This table summarises the maximum zone-centre phonon frequency without LO shift, density, volume per atom and minimum optical phonon frequency of 11 crystals of space group P3m1. Each value comes from a SevenNet-0+D3(BJ) calculation run in SevenNet.

```
crystal      max. phonon at Γ, no LO shift (cm⁻¹)  density (g/cm³)  volume per atom (Å³)  min. optical phonon at Γ (cm⁻¹)
Ga4TeSe3                                      282             5.16                25.898                               19
YScAlN3                                       696             4.95                11.336                              151
Al4TeSe2S                                     472             3.52                25.115                               22
ZnCdHgTe3                                     166             6.48                32.488                               20
Ga8Se5S3                                      307             4.61                23.622                               11
Zn2NCl                                        542             4.39                17.051                               58
GaBi5Te5Se4                                   167             7.61                30.088                              -27
Bi4Sb2Te5Se                                   157             7.70                32.275                               16
AlGa3In2P6                                    400             4.13                21.850                               35
CdHg2S3                                       281             6.54                25.793                               18
Bi5AsTe3Se3                                   170             8.00                30.098                               16
```

The highest density in the table belongs to Bi5AsTe3Se3, at 8.00 g/cm³, and the lowest to Al4TeSe2S, at 3.52 g/cm³. Sorting the table by maximum zone-centre phonon frequency without LO shift shows the density generally decreasing, with some exceptions. For YScAlN3 and AlGa3In2P6 the pattern is reversed: YScAlN3 has the higher maximum zone-centre phonon frequency without LO shift (696 cm⁻¹ vs 400 cm⁻¹) but the higher density (4.95 g/cm³ vs 4.13 g/cm³). The mean density is 7.77 g/cm³ among the 3 crystals that contain bismuth and 4.97 g/cm³ among the rest.

A negative value in the table denotes an imaginary frequency, which indicates that the structure is not stable in this form.